**Results for crystals that contain silicon: density, mean nearest-neighbour distance and formation energy**

This table contains density, mean nearest-neighbour distance and formation energy of 15 crystals that contain silicon. The values come from PET-MAD-S 1.6 calculations run in UPET 0.3.1.

| crystal | structure | density (g/cm³) | mean nearest-neighbour distance (Å) | formation energy (eV/atom) |
|---|---|---|---|---|
| Si3Sn4C9 | P3m1 | 5.41 | 1.8551 | 0.91 |
| CaSi2 | fluorite | 2.23 | 2.8550 | 0.56 |
| Si2C3 | R3m | 3.18 | 1.7315 | 0.40 |
| Si7C | P3m1 | 2.46 | 2.1782 | 0.24 |
| SiGe2Pb | R3m | 5.97 | 2.4912 | 0.22 |
| Si3Sn | R3m | 3.58 | 2.4177 | 0.14 |
| SiSn3 | P-6m2 | 5.09 | 2.6536 | 0.11 |
| Si3Ge4Sn | Cm | 4.43 | 2.4309 | 0.07 |
| WSi2C3 | P3m1 | 6.91 | 1.8976 | 0.04 |
| HfSi3Ge2C2 | Cm | 6.07 | 2.0649 | 0.04 |
| SiGe4SnN8 | I-4 | 5.63 | 1.8142 | −0.20 |
| TaSi4C5 | P3m1 | 5.29 | 1.9108 | −0.21 |
| ZrPdSi2 | Pmc2_1 | 6.42 | 2.5615 | −0.51 |
| HfIrSi2 | Pmn2_1 | 11.74 | 2.5488 | −0.69 |
| Zr5Si3 | P6_3/mcm | 5.80 | 2.7519 | −0.88 |

HfIrSi2 has the highest density, at 11.74 g/cm³. CaSi2 has the lowest, at 2.23 g/cm³. The data show a tendency for formation energy to decrease as density increases: entries with a higher density mostly have a lower formation energy. Compared with Si3Sn, Si3Sn4C9 has a higher density (5.41 g/cm³ against 3.58 g/cm³) but a higher formation energy (0.91 eV/atom against 0.14 eV/atom), contrary to the tendency.